The table lists the calculated mean nearest-neighbour distances of 19 crystals that contain gold, obtained at the EAM level with LAMMPS. No calculation was needed for the mean atomic mass, which followed from each formula.

| crystal | mean atomic mass (u) | mean nearest-neighbour distance (Å) |
|---|---|---|
| Au3Pb (Cu3Au type) | 199.5 | 3.05 |
| Au3Pt (Cu3Au type) | 196.5 | 2.90 |
| Au4W (I4/m) | 194.3 | 2.88 |
| AgAu (P3m1) | 152.4 | 2.86 |
| Ag3Au (P6_3/mmc) | 130.1 | 2.85 |
| Au3Pt (C2/m) | 196.5 | 2.84 |
| Au4Pt (Immm) | 196.6 | 2.83 |
| Ag2Au3Pt (P4mm) | 167.0 | 2.82 |
| NiAu3 (Cu3Au type) | 162.4 | 2.80 |
| CuAu3 (Cu3Au type) | 163.6 | 2.79 |
| AuPd3 (I4/mmm) | 129.1 | 2.78 |
| AuPt2 (I4/mmm) | 195.7 | 2.77 |
| AuPdPt2 (Pmm2) | 173.4 | 2.76 |
| Fe3Au5 (P2/m) | 144.0 | 2.70 |
| CoCuAu2 (C2/m) | 129.1 | 2.68 |
| Cu6AuPt (Fm-3m) | 96.7 | 2.60 |
| Cu6Au (R-3m) | 82.6 | 2.57 |
| Ni7Au (Fm-3m) | 76.0 | 2.54 |
| FeCoCuAu (Pmm2) | 93.8 | 2.51 |

Crystals with a higher mean atomic mass mostly had a larger mean nearest-neighbour distance as well. Not every pair followed this tendency. AuPt2 had the higher mean atomic mass (195.7 u against 130.1 u for Ag3Au), yet its mean nearest-neighbour distance was smaller: 2.77 Å against 2.85 Å. The mean nearest-neighbour distance ranged from 2.51 Å for FeCoCuAu to 3.05 Å for Au3Pb.